The table below summarises the lattice parameter a, elastic constant C11 and Poisson's ratio of 12 crystals of space group P4/mmm that contain phosphorus. All values were obtained from SevenNet-l3i5 calculations performed in SevenNet.

| crystal | a (Å) | C11 (GPa) | Poisson's ratio |
|---|---|---|---|
| GaAlP2 | 3.5901 | 149.0 | 0.297 |
| ScAlP2 | 3.6607 | 150.2 | 0.347 |
| TiInP2 | 3.7043 | 140.3 | 0.310 |
| YInP2 | 3.9549 | 124.2 | 0.337 |
| BaTaPO2 | 4.2223 | 288.0 | 0.270 |
| Ba3ZnP2O | 4.5564 | 52.3 | 0.340 |
| Ba3MgP2O | 4.5588 | 47.4 | 0.314 |
| Ba3CdP2O | 4.5800 | 45.6 | 0.313 |
| YCd4PO4 | 4.6542 | 160.3 | 0.356 |
| Cs2CuPBr6 | 5.2786 | 55.1 | 0.247 |
| Cs2AgPBr6 | 5.3775 | 58.1 | 0.274 |
| Cs2HgPBr6 | 5.5068 | 52.9 | 0.299 |

For the crystals listed, knowledge of the Poisson's ratio gives little indication of the lattice parameter a. Across the table, the Poisson's ratio spans from 0.247 in Cs2CuPBr6 up to 0.356 in YCd4PO4.